Change in volume per atom and substitution energy for a set of arsenic-doped crystals

The table lists the change in volume per atom and substitution energy of 14 arsenic-doped crystals, all calculated with SevenNet-0 in SevenNet 0.13.0.

| crystal | crystal structure | defect | change in volume (%) | substitution energy (eV) |
|---|---|---|---|---|
| Sc2O3 | R-3c | As-doped, cell of 40 atoms | 3.371 | 8.21 |
| TiO2 | I4_1/amd | As-doped, cell of 30 atoms | 4.501 | 7.09 |
| ZrGeO4 | F222 | As-doped, +1.5% biaxial strain in the (110) plane, cell of 30 atoms | 5.218 | 5.42 |
| Ga3AlN4 | P3m1 | As-doped, cell of 32 atoms | 5.431 | 4.98 |
| Hf8CN4 | R-3m | As-doped, cell of 26 atoms | 4.484 | 4.38 |
| SiC | R3m | As-doped, cell of 40 atoms | 3.876 | 2.96 |
| In2O3 | R-3c | As-doped, cell of 30 atoms | -0.319 | 2.21 |
| MgZn4Se4S | R3m | As-doped, cell of 30 atoms | 0.350 | 1.92 |
| SiC5 | P3m1 | As-doped, +0.75% biaxial strain in the (0001) plane, cell of 54 atoms | 0.939 | 1.68 |
| Mg4Te3Se | P-4m2 | As-doped, cell of 32 atoms | 0.635 | 1.67 |
| UOs2Si2 | I4/mmm | As-doped, cell of 40 atoms | 0.536 | 0.78 |
| Si7C | R3 | As-doped, cell of 32 atoms | 0.952 | 0.20 |
| SiGe | zinc blende | As-doped, cell of 32 atoms | 0.032 | 0.03 |
| Si5Ge | I-4m2 | As-doped, cell of 30 atoms | 0.411 | -0.10 |

In most cases, a higher substitution energy went with a larger change in volume per atom. As-doped In2O3 and As-doped Si7C went against this. With a substitution energy of 2.21 eV, As-doped In2O3 exceeded As-doped Si7C, at 0.20 eV, yet the change in volume per atom of As-doped In2O3 was -0.319 % and thus smaller than the 0.952 % of As-doped Si7C.